Point defects in crystals that contain silicon: defect formation energy, maximum shift of a host atom and outward shift of the neighbours

Here 7 point defects in crystals that contain silicon appear with their defect formation energy, maximum shift of a host atom and outward shift of the neighbours, each computed with PET-MAD-S 1.6 using UPET.

| crystal | crystal structure | defect | defect formation energy (eV) | max. shift of a host atom (Å) | mean outward shift of neighbours (Å) |
|---|---|---|---|---|---|
| PtRuRe2Si2 | Pmn2_1 | Si vacancy (next to 3 Pt, 5 Re and 1 Ru), cell of 23 atoms | 2.9 | 0.19 | -0.1 |
| Si7C | C2/m | Si vacancy (site 5 of 7), cell of 31 atoms | 2.8 | 2.09 | -0.5 |
| SiGe9 | R3m | Ge vacancy (site 7 of 9), cell of 29 atoms | 2.7 | 0.41 | -0.3 |
| TaSi2 | P6_222 | Ta vacancy, cell of 26 atoms | 2.3 | 0.14 | 0.0 |
| Ir4SiGe3 | R3 | Ge-on-Si antisite, cell of 32 atoms | 0.8 | 0.06 | 0.0 |
| SiGe | Pm | Si-on-Ge antisite (site 8 of 8), cell of 32 atoms | 0.0 | 0.04 | 0.0 |
| Si3C | P-4m2 | Si vacancy (next to 4 Si), cell of 31 atoms | -1.1 | 0.43 | -0.2 |

The maximum shift of a host atom peaks at 2.09 Å for the Si vacancy in Si7C and bottoms out at 0.04 Å for the Si-on-Ge antisite in SiGe. Crystals with a larger outward shift of the neighbours mostly have a smaller maximum shift of a host atom. Compare the Si vacancy in Si3C with the Ge vacancy in SiGe9: the Si vacancy in Si3C has the larger outward shift of the neighbours (-0.2 Å versus -0.3 Å) but the larger maximum shift of a host atom (0.43 Å versus 0.41 Å).

We treat the defects as neutral and take the pure elements as the source and sink of exchanged atoms.